## Films that contain manganese and their computed density of states near the Fermi level, net spin moment per atom and work function

For 11 films that contain manganese I ran LDA calculations in VASP. The table shows the resulting density of states near the Fermi level, net spin moment per atom and work function. The structures were relaxed beforehand with PBEsol, not with the method used for these values.

```
crystal              crystal structure                     film  DOS within 0.2 eV of the Fermi level (states/eV per atom)  net moment per atom (μB)  work function (eV)
CaMnSi(100)                     P4/nmm                    3.9 Å                                                        0.9                       0.9               3.029
BaMn2Sb2(101)                   I4/mmm                    8.4 Å                                                        0.8                       0.8               3.387
MnBi(11-20)                  NiAs type                    8.4 Å                                                        0.7                       1.7               4.426
MnSn2(101)                      I4/mcm                    8.2 Å                                                        0.7                       0.7               4.538
MnSi(001)                        P2_13                   11.2 Å                                                        0.8                       0.6               4.581
MnGaNi2(100)                    I4/mmm                    5.6 Å                                                        0.7                       1.0               4.740
MnFeTe2(10-10)                   P-3m1                    3.5 Å                                                        1.4                       1.4               4.768
MnRh2Sn(110)                   Heusler                    4.4 Å                                                        0.8                       1.1               4.864
MnSe(10-10)                  NiAs type                    9.8 Å                                                        0.9                       1.9               5.006
Mn5Pd3Pt2Ge5(10-10)                  –  10 Å, Pt at the surface                                                        0.6                       1.1               5.031
Mn3Si(110)                       Fm-3m                    7.9 Å                                                        1.4                       0.6               5.154
```

Averaged over the 3 crystals that contain silicon, the net spin moment per atom is 0.7 μB. For the rest it is 1.2 μB. In this set, the net spin moment per atom and the work function don't seem to be connected in any obvious way.